This table covers 15 crystals that contain sodium. Listed are volume per atom and band gap, calculated at the r2SCAN level with VASP. Mean atomic mass is taken from the formula and is not an output of the calculations.

| crystal | mean atomic mass (u) | volume per atom (Å³) | band gap (eV) |
|---|---|---|---|
| BaNa (CsCl type) | 80 | 52.80 | 0.00 |
| NaLa (WC type) | 81 | 36.51 | 0.00 |
| NaScSe2 (P4/mmm) | 56 | 21.76 | 0.18 |
| NaGeI3 (cubic perovskite) | 95 | 40.85 | 0.47 |
| NaH (P4/mmm) | 12 | 12.56 | 1.51 |
| Na2IF (R-3m) | 48 | 21.95 | 2.52 |
| NaCdCl3 (cubic perovskite) | 48 | 27.59 | 2.58 |
| Na2ICl (R-3m) | 52 | 27.71 | 3.88 |
| NaH (NiAs type) | 12 | 13.78 | 4.02 |
| NaI (P6_3/mmc) | 75 | 41.03 | 4.19 |
| NaI (I4/mmm) | 75 | 33.90 | 4.41 |
| NaI (zinc blende) | 75 | 44.14 | 4.42 |
| NaF (zinc blende) | 21 | 16.25 | 6.27 |
| NaBH4 (P-42_1c) | 6 | 8.84 | 6.82 |
| NaF (rock salt) | 21 | 11.95 | 7.41 |

Of all entries, BaNa shows the largest volume per atom and NaBH4 the smallest: 52.80 Å³ against 8.84 Å³. In most pairs of crystals, the one with the larger volume per atom also has the higher mean atomic mass. NaI (zinc blende) and NaLa do not fit this pattern. Volume per atom is larger for NaI (zinc blende) (44.14 Å³ against 36.51 Å³), while its mean atomic mass is lower (75 u against 81 u). BaNa and NaGeI3 also break the tendency. BaNa has the larger volume per atom of the two, 52.80 Å³ against 40.85 Å³, but its mean atomic mass of 80 u is lower than the 95 u of NaGeI3.